I calculated the mean nearest-neighbour distance and density of 10 crystals of space group P6_3/mcm with PET-OMat-S in UPET 0.3.1. The results are in the table.

```
crystal	mean nearest-neighbour distance (Å)	density (g/cm³)
Ta5C3	2.33	15.4
Mn5Si3	2.35	6.4
Ta5P6	2.51	9.8
Ta5Si3	2.61	12.7
Ta5Ge3	2.65	13.8
Sc5Ru3	2.71	5.8
Sc5Si3	2.75	3.3
Zr5Si3	2.75	5.8
Ba3N	2.75	3.9
Sc5Sn3	2.93	5.1
```

There is a tendency for the density to be lower in crystals whose mean nearest-neighbour distance is larger. Ta5Ge3 and Mn5Si3 go against this. The mean nearest-neighbour distance of Ta5Ge3 is larger (2.65 Å against 2.35 Å), but its density is higher (13.8 g/cm³ against 6.4 g/cm³). The density ranges from 3.3 g/cm³ for Sc5Si3 to 15.4 g/cm³ for Ta5C3. Ta5C3 and Mn5Si3 show that a similar mean nearest-neighbour distance need not mean a similar density: 2.33 Å and 2.35 Å, but 15.4 g/cm³ and 6.4 g/cm³.